Films with (10-10) faces that contain oxygen: calculated band gap, work function, surface energy and mean nearest-neighbour distance

Calculated with r2SCAN in the unnamed code, the band gap, work function, surface energy and mean nearest-neighbour distance of 11 films with (10-10) faces that contain oxygen are collected in the table below.

| crystal | crystal structure | film | band gap (eV) | work function (eV) | surface energy (J/m²) | mean nearest-neighbour distance (Å) |
|---|---|---|---|---|---|---|
| Mn2ZnO6(10-10) | P-31m | 12.4 Å | 0.0 | 7.461 | 0.340 | 1.770 |
| GaCuO2(10-10) | R-3m | 6.9 Å | 0.0 | 5.723 | 1.950 | 1.842 |
| AlAgO2(10-10) | R-3m | 4.2 Å | 0.0 | 5.561 | 2.525 | 1.907 |
| CoPdO2(10-10) | R-3m | 5.8 Å | 0.0 | 5.115 | 2.391 | 1.858 |
| CrAg2O2(10-10) | P-3m1 | 5.0 Å | 0.0 | 4.702 | 1.204 | 2.019 |
| Ta2NbO6(10-10) | P-3m1 | 6.3 Å | 0.0 | 4.124 | 0.672 | 1.946 |
| Ti2O(10-10) | CdI2 type | 15.5 Å | 0.0 | 3.797 | 2.955 | 2.099 |
| ZrO(10-10) | P-62m | 16.7 Å | 0.0 | 3.691 | 2.473 | 2.183 |
| Mg2CdO3(10-10) | P-3m1 | 10.8 Å | 0.0 | 3.634 | 2.595 | 2.023 |
| Y2CO(10-10) | R-3m | 4.0 Å | 0.0 | 3.225 | 1.858 | 2.180 |
| Ti6NO(10-10) | P-31c | 8.9 Å | 0.0 | 3.175 | 2.154 | 2.041 |

Crystals with a larger work function mostly have a smaller mean nearest-neighbour distance, though not in every case. One exception: ZrO(10-10) has the larger work function (3.691 eV against 3.175 eV for Ti6NO(10-10)), yet its mean nearest-neighbour distance (2.183 Å) is larger than that of Ti6NO(10-10) (2.041 Å). Ti2O(10-10) and Mg2CdO3(10-10) form a further exception. Ti2O(10-10) has the larger work function (3.797 eV against 3.634 eV), yet its mean nearest-neighbour distance (2.099 Å) is larger than that of Mg2CdO3(10-10) (2.023 Å). The largest mean nearest-neighbour distance in the table belongs to ZrO(10-10) (2.183 Å), the smallest to Mn2ZnO6(10-10) (1.770 Å).